## Calculated density of states near the Fermi level and defect formation energy of scandium vacancies

The density of states near the Fermi level and defect formation energy given here for 13 scandium vacancies are results of r2SCAN calculations run in VASP.

```
crystal,crystal structure,defect,DOS within 0.4 eV of the Fermi level (states/eV per atom),defect formation energy (eV)
YSc3B8,P6/mmm,"Sc vacancy, cell of 23 atoms",0.233,5.19
Sc3GeN2,P6_3/mmc,"Sc vacancy (6-fold site), cell of 35 atoms",0.172,4.57
Sc5Si3,P6_3/mcm,"Sc vacancy (15-fold site), cell of 31 atoms",0.653,2.21
Sc8Se,P-62m,"Sc vacancy (12-fold site), cell of 26 atoms",1.081,1.46
ScIr2,cubic Laves,"Sc vacancy, cell of 23 atoms",0.764,1.47
BaSc4Si3,P4/mmm,"Sc vacancy, cell of 31 atoms",0.679,1.93
ScTaC2,Pmmn,"Sc vacancy, cell of 31 atoms",0.228,7.84
ScC,rock salt,"Sc vacancy, cell of 53 atoms",0.674,8.10
Sc6In2O,Fm-3m,"Sc vacancy, cell of 35 atoms",0.975,1.09
Mg2Sc,P6_3/mmc,"Sc vacancy, cell of 23 atoms",0.966,1.88
Sc3AlCu2,P4/mmm,"Sc vacancy (8-fold site), cell of 23 atoms",0.639,2.19
LaScPd6,P4/mmm,"Sc vacancy, cell of 31 atoms",0.634,5.06
ScPd6Sb,P4/mmm,"Sc vacancy, cell of 31 atoms",0.505,4.30
```

A higher defect formation energy mostly goes with a lower density of states near the Fermi level in this table. The Sc vacancy in ScC and the Sc vacancy in Sc3GeN2 are one exception to this tendency: the Sc vacancy in ScC has the higher defect formation energy (8.10 eV against 4.57 eV), yet its density of states near the Fermi level is higher (0.674 states/eV per atom against 0.172 states/eV per atom). The defect formation energy ranges from 1.09 eV for the Sc vacancy in Sc6In2O to 8.10 eV for the Sc vacancy in ScC. Every defect carries no charge. The reference for exchanged atoms is the pure elements.